Computed values of work function and mean nearest-neighbour distance for films with (101) faces

The table below lists the work function and mean nearest-neighbour distance of 13 films with (101) faces, all of which I calculated with PBE in Quantum ESPRESSO 7.5.

```
crystal,crystal structure,film,work function (eV),mean nearest-neighbour distance (Å)
AgAu(101),P4/mmm,7.2 Å,4.741,2.92
Hf2Ga(101),I4/mcm,6.2 Å,3.780,2.77
CuAgAu2(101),–,"10 Å, Cu at the surface",4.919,2.72
MoGe2(101),I4/mmm,9.3 Å,4.763,2.65
BaMn2As2(101),I4/mmm,11.2 Å,3.793,2.57
NiRu(101),P4/mmm,6.4 Å,5.021,2.54
KFe2As2(101),I4/mmm,7.2 Å,3.892,2.52
PtSi4(101),P4/nbm,3.6 Å,4.357,2.35
Co2NiSi6(101),I4/mmm,7.4 Å,4.911,2.30
YCo2B2(101),I4/mmm,13.3 Å,4.805,2.14
WMo2N3(101),–,"8 Å, W at the surface",4.981,1.96
MoN(101),–,"8 Å, Mo at the surface",4.370,1.96
VMo2N3(101),–,"8 Å, V at the surface",4.194,1.92
```

Of all the crystals in the table, AgAu(101) has the largest mean nearest-neighbour distance (2.92 Å) and VMo2N3(101) the smallest (1.92 Å). I could not find any clear relation between the mean nearest-neighbour distance and the work function in this table. BaMn2As2(101) and NiRu(101) have nearly the same mean nearest-neighbour distance (2.57 Å and 2.54 Å), but their work functions are clearly different, at 3.793 eV and 5.021 eV.